This page collects calculated net spin moments per atom for 7 crystals of space group Imm2. The calculations used r2SCAN in VASP 6.6.1. The crystal structures were relaxed beforehand with PBE+U. The column for mean atomic mass comes from the formula alone.

| crystal | mean atomic mass (u) | net moment per atom (μB) |
|---|---|---|
| Cs2Mn2Sb2O7 | 56 | 0.615 |
| In2FeNiF7 | 43 | 0.272 |
| Cs2Cr2P2O7 | 42 | 0.461 |
| FeCoSb2O8 | 41 | 0.083 |
| TiMnFe4O8 | 32 | 0.296 |
| Ca8MnGe2O14 | 30 | 0.120 |
| Na2Mn2F7 | 26 | 0.818 |

The net spin moment per atom ranges from 0.083 μB for FeCoSb2O8 to 0.818 μB for Na2Mn2F7. The net spin moment per atom does not follow the mean atomic mass in any obvious way.